**Results for crystals that contain aluminium: volume per atom and density**

Calculations with PBEsol, carried out in VASP, gave the volume per atom and density of 12 crystals that contain aluminium shown in the table. The values of mean atomic mass were taken from the formulas and were not part of the computed results.

```
crystal      structure  volume per atom (Å³)  density (g/cm³)  mean atomic mass (u)
AlSbN2          Pmc2_1                  16.1            4.568                    44
Al4GaSb3As2         Cm                  26.5            4.335                    69
Al2Ga3InN6          Pm                  11.7            5.466                    38
AlGa3In2N6          Cm                  12.5            6.093                    46
Al3CoNi2          Cmmm                  11.6            6.145                    43
Al5GaSb3As3       P3m1                  26.0            4.223                    66
Al3WMo2O12        C2/m                  10.0            5.992                    36
SrAl2Ga2          Imm2                  21.0            4.441                    56
ZrHfAl2Ni2       P-62m                  15.4            7.927                    74
AlInBSb3            Cc                  26.5            5.405                    86
InAlN2          Pna2_1                  12.7            5.546                    42
Al8Ru3Os          Immm                  13.7            7.160                    59
```

When the crystals were compared pairwise, the one with the larger volume per atom usually also had the higher mean atomic mass. An exception was AlSbN2, whose volume per atom of 16.1 Å³ exceeded the 13.7 Å³ of Al8Ru3Os, while its mean atomic mass of 44 u was lower than the 59 u of Al8Ru3Os. Grouping the crystals showed that the 4 that contain antimony had an average volume per atom of 23.8 Å³, while the remaining ones had an average of 13.6 Å³.